Below are 10 crystals with the Heusler structure. For each, minimum optical phonon frequency and lattice parameter a were computed with PBE in VASP.

```
crystal  min. optical phonon at Γ (cm⁻¹)   a (Å)
Ba2AgSb                             55.1  8.3497
RbTl2Bi                             49.8  8.3108
LiAg2Sb                             76.2  6.7692
Li2MgCd                            129.9  6.6933
Sc2GaPt                             41.6  6.6727
Cd2AgRh                            102.4  6.5952
TaAgIr2                            128.3  6.3470
CdCo2Hg                            131.0  6.2985
TiZnIr2                            160.9  6.1273
LiAl2Ni                            210.8  5.8876
```

- No crystal in the table exceeds Ba2AgSb in lattice parameter a, at 8.3497 Å. None falls below LiAl2Ni, at 5.8876 Å.
- Crystals with a larger lattice parameter a tend to have a lower minimum optical phonon frequency.
- Compare Ba2AgSb with Sc2GaPt. The lattice parameter a is 8.3497 Å for Ba2AgSb and 6.6727 Å for Sc2GaPt. The minimum optical phonon frequency is 55.1 cm⁻¹ and 41.6 cm⁻¹. So Ba2AgSb has the larger lattice parameter a and yet the higher minimum optical phonon frequency.
- Li2MgCd and Cd2AgRh likewise go against the tendency. With 6.6933 Å, Li2MgCd has the larger lattice parameter a of the two. Cd2AgRh has 6.5952 Å. Yet the minimum optical phonon frequency of Li2MgCd, 129.9 cm⁻¹, is higher than that of Cd2AgRh, 102.4 cm⁻¹.